This table collects 21 crystals of space group P3m1. Their basal-plane thermal expansion coefficient at 300 K and elastic constant C12 were calculated with VASP at the PBEsol level.

\begin{tabular}{lrr}
\hline
crystal & basal-plane thermal expansion coefficient at 300 K (×10⁻⁶/K) & C12 (GPa) \\
\hline
AlNiCu & 18.1 & 107.27 \\
AlCuAg & 19.8 & 97.14 \\
ZnCdO2 & 5.7 & 92.50 \\
TiAlCu & 22.3 & 72.41 \\
InBPN & 5.2 & 71.14 \\
LuCuS2 & 11.9 & 57.09 \\
Al2AsP & 3.2 & 55.61 \\
Al2GaP3 & 3.3 & 54.70 \\
AlInP2 & 3.3 & 54.02 \\
In3P2N & 6.2 & 53.93 \\
GaInP2 & 4.8 & 48.57 \\
Ga2BAs3 & 6.7 & 45.84 \\
CaGaSiH & 9.1 & 45.71 \\
GaIn2P3 & 4.7 & 44.86 \\
Zn2TeS & 10.0 & 42.92 \\
MgZn2TeS2 & 7.6 & 42.86 \\
Ga2SbP & 6.3 & 41.41 \\
In2SbAs & 4.7 & 36.57 \\
SrGaSiH & 8.7 & 35.83 \\
HgZnTe2 & 5.3 & 34.66 \\
MgZn2Te3 & 7.6 & 31.49 \\
\hline
\end{tabular}

The basal-plane thermal expansion coefficient at 300 K does not follow the elastic constant C12 in any obvious pattern within this set. Similar elastic constant C12 does not guarantee similar basal-plane thermal expansion coefficient at 300 K: TiAlCu has 72.41 GPa and 22.3 ×10⁻⁶/K, while InBPN has 71.14 GPa and 5.2 ×10⁻⁶/K.